**Volume per atom and density of crystals of space group Amm2 that contain phosphorus**

For 13 crystals of space group Amm2 that contain phosphorus, the volume per atom and density were calculated with GFN1-xTB, using tblite, and the results are collected in the following table. Of the quantities listed, only the mean atomic mass is independent of the calculations, since it is fixed by the formula.

```
crystal      volume per atom (Å³)  mean atomic mass (u)  density (g/cm³)
B6PN5                        9.68                 13.82            2.372
AlB5PN5                     10.95                 15.17            2.301
ScB5P6                      15.36                 23.74            2.566
Al3BP4                      19.14                 26.96            2.339
Al3GaAsP3                   21.69                 39.81            3.047
AlGa3AsP3                   22.42                 50.50            3.741
Al3InAsP3                   22.61                 45.45            3.339
AlGa2InP4                   22.86                 50.64            3.678
Al2GaInAs3P                 22.96                 61.78            4.468
Ga3InAsP3                   23.37                 61.48            4.368
Ga4As3P                     23.61                 66.83            4.700
Al2In2AsP3                  23.70                 56.43            3.954
In4SbP3                     28.22                 84.25            4.957
```

The mean atomic mass and the density rise together in most cases, though not in every pair of crystals. One departure concerns AlB5PN5 and B6PN5. With a mean atomic mass of 15.17 u, AlB5PN5 exceeds B6PN5 (13.82 u), while its density, at 2.301 g/cm³, is lower than that of B6PN5, at 2.372 g/cm³.

Although the atoms of AlB5PN5 are heavier, it is the less dense of the two, because they occupy more room: 10.95 Å³ per atom against 9.68 Å³ for B6PN5. Since density is the mean atomic mass divided by the volume per atom, this accounts for the difference entirely. The 4 crystals that contain boron have a mean density of 2.394 g/cm³, compared with 4.028 g/cm³ for the remainder. Within this set, the highest density belongs to In4SbP3 (4.957 g/cm³), while the lowest density is found for AlB5PN5 (2.301 g/cm³).